For 7 crystals of space group Pmm2 that contain oxygen, the band gaps were calculated at the PBEsol+U level using VASP. The results are collected in the following table. The geometries used here come from an earlier relaxation with PBE. The mean atomic mass column is derived from the formula of each crystal, not calculated.

```json
[
  {"crystal": "Zr2HfTiO8", "band gap (eV)": 2.65, "mean atomic mass (u)": 44.73},
  {"crystal": "Zr2HfSnO8", "band gap (eV)": 2.35, "mean atomic mass (u)": 50.64},
  {"crystal": "ZrTiPb2O6", "band gap (eV)": 2.30, "mean atomic mass (u)": 64.95},
  {"crystal": "TiRuPb2O6", "band gap (eV)": 0.00, "mean atomic mass (u)": 65.93},
  {"crystal": "TiSnPb2O6", "band gap (eV)": 1.85, "mean atomic mass (u)": 67.70},
  {"crystal": "BaSrHf2O6", "band gap (eV)": 3.52, "mean atomic mass (u)": 67.79},
  {"crystal": "HfTiPb2O6", "band gap (eV)": 2.33, "mean atomic mass (u)": 73.68}
]
```

Plotting the band gap against the mean atomic mass for these entries gives no recognizable trend. Reading down the band gap column, the largest value is that of BaSrHf2O6, 3.52 eV, and the smallest value is that of TiRuPb2O6, 0.00 eV. Of the crystals in the table, 4 contain hafnium. Their mean band gap is 2.71 eV, against 1.38 eV for the others. ZrTiPb2O6 and TiRuPb2O6 have nearly the same mean atomic mass, 64.95 u and 65.93 u, but clearly different band gaps: 2.30 eV and 0.00 eV.